For 13 crystals of three elements, we calculated the Young's modulus and basal-plane product of resistivity and mean free path with PBEsol, using the unnamed plane-wave code. The results are collected in the table below.

| crystal | structure | Young's modulus (GPa) | basal-plane product of resistivity and mean free path (×10⁻¹⁶ Ω m²) |
|---|---|---|---|
| TiTaW2 | P4/mmm | 181.9 | 4.796 |
| TaNbMo | P3m1 | 176.7 | 5.757 |
| Al3CoRh | P3m1 | 186.7 | 7.991 |
| Al3Ni2Rh | P-3m1 | 148.5 | 8.309 |
| AgAuSn2 | P-3m1 | 59.9 | 9.740 |
| Ti2AlCu | P4mm | 162.1 | 9.849 |
| ZrTaB2 | P4/mmm | 329.4 | 9.864 |
| InAu2Sn | P-6m2 | 62.2 | 11.499 |
| In2Ni3Au | P6/mmm | 123.8 | 11.504 |
| Y2Sc2O | P4/mmm | 115.7 | 13.271 |
| Ti2AlAg | P3m1 | 148.8 | 16.615 |
| TaGeC2 | R3m | 220.5 | 18.772 |
| TaSiSb | P4/nmm | 253.2 | 34.660 |

For these crystals, knowing the Young's modulus tells you little about the basal-plane product of resistivity and mean free path. The largest basal-plane product of resistivity and mean free path belongs to TaSiSb, at 34.660 ×10⁻¹⁶ Ω m². The smallest belongs to TiTaW2, at 4.796 ×10⁻¹⁶ Ω m².